# Table of density of states near the Fermi level, mean nearest-neighbour distance, formation energy and density, crystals that contain titanium

Calculations with PBEsol in GPAW gave the density of states near the Fermi level, mean nearest-neighbour distance, formation energy and density shown here. The set covers 8 crystals that contain titanium.

| crystal | DOS within 0.2 eV of the Fermi level (states/eV per atom) | mean nearest-neighbour distance (Å) | formation energy (eV/atom) | density (g/cm³) |
|---|---|---|---|---|
| ZrTiPd2Si4 (Pm) | 0.3 | 2.45 | -0.5941 | 6.242 |
| ZrTi3N4 (I4/mmm) | 0.4 | 2.13 | -1.8657 | 6.029 |
| ZrTi3Si2Ge2 (Pmm2) | 0.5 | 2.62 | -0.5641 | 5.724 |
| TiNb3N4 (Pmm2) | 0.4 | 2.16 | -1.4702 | 7.845 |
| Ti2W3CN4 (P3m1) | 0.4 | 2.14 | -0.9303 | 12.017 |
| TiMoGe4 (P4/mmm) | 0.4 | 2.71 | -0.3278 | 7.909 |
| Ti3PdSi4 (Pm) | 0.7 | 2.46 | -0.6414 | 5.163 |
| TiB (Cmcm) | 0.5 | 2.07 | -0.8769 | 4.686 |

Of all entries, Ti2W3CN4 shows the highest density, 12.017 g/cm³. At the other end is TiB, with 4.686 g/cm³. A higher density of states near the Fermi level usually goes with a lower density in this table. Compare Ti2W3CN4 and ZrTiPd2Si4. Ti2W3CN4 has the higher density of states near the Fermi level, 0.4 states/eV per atom against 0.3 states/eV per atom. Its density, 12.017 g/cm³, is still higher than the 6.242 g/cm³ of ZrTiPd2Si4.